# Calculated formation energy, band gap on the k-point mesh, volume per atom and maximum atomic spin moment of crystals that contain cobalt

In this exercise we work with 13 crystals that contain cobalt, whose formation energy, band gap on the k-point mesh, volume per atom and maximum atomic spin moment were computed at the PBE+U level in VASP 6.6.1. Zero stands for any gap under 0.1 eV.

\begin{tabular}{lrrrrr}
\hline
crystal & structure & formation energy (eV/atom) & gap on the k-point mesh (eV) & volume per atom (Å³) & max. spin moment of an atom (μB) \\
\hline
CoCuGeO4 & Imma & -1.514 & 0.00 & 10.7 & 2.5 \\
BaCo3Ir4O12 & Im-3 & -1.361 & 0.00 & 11.2 & 2.5 \\
Eu2Ga2Co9Ru6 & R-3m & 0.112 & 0.00 & 14.3 & 6.7 \\
Cs2TiCo3F12 & C2/m & -2.939 & 1.73 & 16.8 & 2.8 \\
Na5CoO4 & Pmn2\_1 & -1.544 & 1.70 & 13.9 & 3.0 \\
CrCoSbO6 & P4\_2nm & -1.745 & 0.36 & 10.7 & 3.1 \\
Li3Mn4CoO8 & C2/m & -2.019 & 0.00 & 9.7 & 4.4 \\
KNaCoO2 & Cccm & -1.437 & 1.36 & 15.4 & 2.6 \\
MgCo2F8 & I422 & -2.491 & 2.15 & 16.4 & 3.2 \\
CsCoF3 & C2 & -2.636 & 3.07 & 17.4 & 2.8 \\
K2ZrCo2O6 & C2/m & -2.137 & 1.61 & 16.2 & 2.9 \\
Ba2CoO3 & C2/c & -2.424 & 2.28 & 17.7 & 2.6 \\
Ca3CoGe2O8 & C2/c & -2.600 & 2.84 & 13.0 & 2.7 \\
\hline
\end{tabular}

Reading down the column, Ba2CoO3 has the largest volume per atom, 17.7 Å³, and Li3Mn4CoO8 the smallest, 9.7 Å³. Next, set volume per atom against band gap on the k-point mesh. On the whole, the crystals with a larger volume per atom are those with a larger band gap on the k-point mesh. Against the tendency, K2ZrCo2O6 combines a larger volume per atom than Ca3CoGe2O8 (16.2 Å³ against 13.0 Å³) with a band gap on the k-point mesh that is smaller (1.61 eV against 2.84 eV). We find a further exception in Eu2Ga2Co9Ru6 and CrCoSbO6. Although Eu2Ga2Co9Ru6 has the larger volume per atom of the two, 14.3 Å³ compared with 10.7 Å³, its band gap on the k-point mesh (0.00 eV) is smaller than that of CrCoSbO6 (0.36 eV). Among the crystals, 3 contain fluorine. Their mean volume per atom is 16.9 Å³, while that of the others is 13.3 Å³.